## Table of Debye temperature, elastic constant C33, elastic constant C13 and elastic constant C11 for crystals of space group R3m

The following table reports calculated Debye temperature, elastic constant C33, elastic constant C13 and elastic constant C11 for 8 crystals of space group R3m. The calculations were made with vdW-DF-C09, and SIESTA was used throughout.

| crystal | elastic Debye temperature (K) | C33 (GPa) | C13 (GPa) | C11 (GPa) |
|---|---|---|---|---|
| Al2PN | 606 | 265.52 | 64.43 | 181 |
| GaBP2 | 600 | 270.20 | 48.71 | 209 |
| GaAlAs2 | 349 | 138.65 | 35.19 | 131 |
| InBSbP | 343 | 176.61 | 34.87 | 136 |
| GaAlSb2 | 265 | 102.89 | 27.71 | 97 |
| CdPbSeS | 210 | 121.05 | 46.66 | 87 |
| Zn2AsI | 186 | 55.51 | 17.67 | 92 |
| BiSb | 161 | 43.59 | 25.14 | 92 |

As a rule, the Debye temperature and the elastic constant C11 rise together in this table, although individual crystals may depart from this. The tendency does not hold for CdPbSeS and BiSb. With a Debye temperature of 210 K, CdPbSeS lies above BiSb at 161 K, yet the elastic constant C11 of CdPbSeS is lower, with 87 GPa against 92 GPa.